For 8 crystals that contain silicon, the density and mean nearest-neighbour distance given in the table were obtained from PBE calculations performed with SIESTA. The mean atomic mass is not a calculated result but follows directly from the chemical formula.

```
crystal      structure  density (g/cm³)  mean nearest-neighbour distance (Å)  mean atomic mass (u)
Si11Ge2SnC2         Cm              3.3                                2.186                  37.3
NiPtSi2             Pm              9.2                                2.359                  77.5
ZrHfCo4Si4        Cmmm              7.6                                2.378                  61.8
NiIr3Si8          R-3m              7.8                                2.441                  71.7
Si9Ge2Sn3          R3m              3.7                                2.468                  53.9
LaRu3Si2        P6/mmm              8.1                                2.590                  83.0
SrZrSi2Ge2        Imm2              4.8                                2.622                  63.4
LaSiGe           I-4m2              5.7                                2.724                  79.9
```

The highest density in the table is found for NiPtSi2, at 9.2 g/cm³, and the lowest for Si11Ge2SnC2, at 3.3 g/cm³. A higher density is mostly found in crystals whose mean atomic mass is also higher. This trend does not hold for every pair, however. Of LaSiGe and NiIr3Si8, LaSiGe has the higher mean atomic mass (79.9 u against 71.7 u), yet its density (5.7 g/cm³) is lower than that of NiIr3Si8 (7.8 g/cm³). That LaSiGe is less dense than NiIr3Si8 even though its atoms are heavier is explained by the space they occupy, namely 23.35 Å³ per atom against 15.30 Å³ for NiIr3Si8. A mean density of 4.4 g/cm³ is found for the 4 crystals that contain germanium, against 8.2 g/cm³ for the remaining crystals.